Calculated values of minimum direct gap, formation energy and density are tabulated for 11 crystals of three elements. The method is LDA and the program CP2K 2026.2.

| crystal | structure | minimum direct gap (eV) | formation energy (eV/atom) | density (g/cm³) |
|---|---|---|---|---|
| MgZnO2 | P-4m2 | 1.83 | −2.176 | 4.3 |
| Cs2ZrF6 | P-3m1 | 7.04 | −3.643 | 4.9 |
| Si5GeSn2 | P-42m | 0.35 | 0.112 | 4.1 |
| Pb2OF2 | C2/m | 2.69 | −1.916 | 8.4 |
| ScInN2 | P-4m2 | 2.05 | −1.095 | 5.4 |
| Ga2BrN | P-6m2 | 0.68 | −0.380 | 4.8 |
| B3AsP2 | Cm | 1.37 | −0.311 | 3.9 |
| AlInO3 | R32 | 2.83 | −2.507 | 6.1 |
| Al6AsP5 | P-4m2 | 1.39 | −0.612 | 2.7 |
| Ga4InP5 | Imm2 | 1.32 | −0.374 | 4.4 |
| Mg3ZnSe4 | Cm | 1.88 | −1.033 | 3.8 |

Crystals with a higher formation energy mostly have a smaller minimum direct gap. ScInN2 and MgZnO2 go against this: ScInN2 has the higher formation energy (−1.095 eV/atom against −2.176 eV/atom), yet its minimum direct gap is larger (2.05 eV against 1.83 eV). For the 3 crystals that contain oxygen, the mean formation energy is −2.200 eV/atom. The remaining crystals give −0.917 eV/atom. With LDA, volumes generally come out a little too small, so the densities are slightly too high.